This table reports calculated minimum direct gap, refractive index and birefringence for 9 crystals of space group R3m. The calculations were made with PBEsol in the unnamed plane-wave code.

| crystal | minimum direct gap (eV) | long-wavelength refractive index | birefringence, extraordinary less ordinary index |
|---|---|---|---|
| VGa3O7 | 3.367 | 2.1 | 0.00 |
| PbZrO3 | 3.014 | 2.5 | -0.06 |
| CuCSN | 2.386 | 2.2 | 0.58 |
| ScAlSb2O6 | 3.178 | 2.3 | -0.11 |
| PbTiO3 | 2.279 | 2.8 | -0.16 |
| MgBe3SeS3 | 2.272 | 2.3 | 0.02 |
| Al3In2AsP4 | 1.573 | 3.1 | 0.03 |
| RbBrO3 | 3.809 | 1.7 | -0.14 |
| ZrSi2N4 | 2.162 | 2.8 | 0.28 |

The minimum direct gap is largest for RbBrO3 and smallest for Al3In2AsP4, with values of 3.809 eV and 1.573 eV. Crystals with a higher refractive index mostly have a smaller minimum direct gap. PbZrO3 does not fit this tendency: its refractive index is higher than that of MgBe3SeS3 (2.5 against 2.3), yet its minimum direct gap is larger (3.014 eV against 2.272 eV). Crystals that contain oxygen, of which there are 5, average 3.129 eV in minimum direct gap, while the others average 2.098 eV.

Not all of these crystals are necessarily possible to make, and calculations of this kind do not settle the question. Some exist only on paper.